Calculations with LDA in GPAW gave the band gap and mean nearest-neighbour distance shown here for 10 crystals of four elements.

```
crystal             band gap (eV)  mean nearest-neighbour distance (Å)
InCdBiTe (R3m)               0.00                               2.8151
YScGa10Pt2 (Pmmm)            0.00                               2.6148
NbMoTeSe3 (P3m1)             0.00                               2.5670
AlIn2BSb4 (Pmm2)             0.00                               2.4920
NbAg3Te2S2 (Cmm2)            1.01                               2.4551
GaTlAsP (R3m)                0.00                               2.4285
Co4NiPdS8 (F-43m)            0.00                               2.1808
BaSrTi2O6 (P4/mmm)           1.81                               2.1115
LaAl2InO6 (R32)              1.98                               1.9558
Zr2HfGeO8 (I-4)              4.26                               1.9298
```

Across the table, the mean nearest-neighbour distance ranges from 1.9298 Å for Zr2HfGeO8 to 2.8151 Å for InCdBiTe. Crystals with a larger band gap tend to have a smaller mean nearest-neighbour distance. The tendency does not hold in every case. Compare NbAg3Te2S2 and Co4NiPdS8: the former has the larger band gap (1.01 eV against 0.00 eV), but its mean nearest-neighbour distance is larger (2.4551 Å against 2.1808 Å).